The table below lists the density and volume per atom of 9 crystals of three elements, all calculated with PET-OMat-S in UPET 0.3.1.

| crystal | density (g/cm³) | volume per atom (Å³) |
|---|---|---|
| Mg2SiO4 (spinel) | 3.450 | 9.67 |
| Si2GeC (P6_3mc) | 3.811 | 15.34 |
| CdSiP2 (I-42d) | 3.878 | 21.67 |
| TiRuSi4 (R-3m) | 4.634 | 15.60 |
| Zn5CdO6 (R32) | 5.882 | 12.59 |
| Ni5Pd3Si8 (Cm) | 6.559 | 13.25 |
| ZrRuSi2 (P4/mmm) | 6.764 | 15.25 |
| Au2Ge2S5 (P-3m1) | 6.915 | 18.66 |
| CoNi2Cu2 (R-3m) | 9.037 | 11.15 |

Looking at the density, the largest value belongs to CoNi2Cu2 (9.037 g/cm³) and the smallest to Mg2SiO4 (3.450 g/cm³). The density and the volume per atom vary largely independently of each other across the table. To obtain the density, we divide the mean atomic mass by the volume per atom and, for a mass in u and a volume in Å³, multiply by 1.6605 to express the result in g/cm³. Si2GeC (3.811 g/cm³) and CdSiP2 (3.878 g/cm³) match closely in density. Their volume per atom, however, is 15.34 Å³ and 21.67 Å³, respectively. The 6 crystals that contain silicon have a mean density of 4.849 g/cm³, compared with 7.278 g/cm³ for the rest.